Calculated mean nearest-neighbour distance and surface energy of films that contain nickel

The entries in the table are the mean nearest-neighbour distance and surface energy of 6 films that contain nickel, computed with MACE-MPA-0+D3(BJ) in MACE 0.3.16.

| crystal | crystal structure | film | mean nearest-neighbour distance (Å) | surface energy (J/m²) |
|---|---|---|---|---|
| CsNiCl3(11-20) | P6_3/mmc | 10.6 Å | 2.599 | 0.342 |
| YNiBi(110) | half-Heusler | 11.3 Å | 2.729 | 1.439 |
| TiNiSn(110) | half-Heusler | 8.3 Å | 2.488 | 2.137 |
| NiRuSi2(001) | P2_1 | 9.1 Å | 2.362 | 2.408 |
| TiNiSi(110) | half-Heusler | 7.9 Å | 2.332 | 2.683 |
| TiNiGe(100) | Pnma | 12.3 Å | 2.376 | 2.968 |

- Of the crystals listed, TiNiGe(100) has the highest surface energy, 2.968 J/m², and CsNiCl3(11-20) the lowest, 0.342 J/m².
- If the crystals are compared in pairs, the one with the larger mean nearest-neighbour distance mostly has the lower surface energy.
- The trend does not hold for YNiBi(110) and CsNiCl3(11-20). With 2.729 Å, YNiBi(110) has the larger mean nearest-neighbour distance (against 2.599 Å for CsNiCl3(11-20)), but its surface energy is higher: 1.439 J/m² against 0.342 J/m².